Formation energy and elastic constant C13 in crystals that contain aluminium, calculated values

The table lists formation energy and elastic constant C13 for 11 crystals that contain aluminium. All values were calculated with PET-MAD-S 1.6 in UPET.

```
crystal	formation energy (eV/atom)	C13 (GPa)
Al4InBN6 (P3m1)	-1.0747	110.3
TiAlMoC (P-3m1)	-0.5115	90.8
Nb4Al3 (P6/mmm)	-0.3632	67.5
Al6AsN5 (P3m1)	-1.2565	63.6
Ta4Al3 (P6/mmm)	-0.3127	60.1
Al4P2S3 (P-6m2)	-0.5958	34.1
LiAl2AgTe4 (I-4)	-0.6668	30.3
AlGa2In3As6 (P3m1)	-0.4132	30.1
Al3In3Sb4As2 (P3m1)	-0.3038	28.5
Al2InSb3 (P3m1)	-0.2418	26.5
Li6Mg5Al (P3m1)	-0.0572	11.5
```

The highest formation energy is that of Li6Mg5Al, at -0.0572 eV/atom. The lowest formation energy is that of Al6AsN5, at -1.2565 eV/atom. There is a tendency here. Crystals with a higher elastic constant C13 usually have a lower formation energy. An example that breaks the trend is Nb4Al3, whose elastic constant C13 of 67.5 GPa is higher than the 30.3 GPa of LiAl2AgTe4, but whose formation energy of -0.3632 eV/atom is higher than the -0.6668 eV/atom of LiAl2AgTe4. A further case runs against the trend. TiAlMoC has a higher elastic constant C13 than Al6AsN5 (90.8 GPa and 63.6 GPa). Even so, the formation energy of TiAlMoC is higher than that of Al6AsN5 (-0.5115 eV/atom and -1.2565 eV/atom).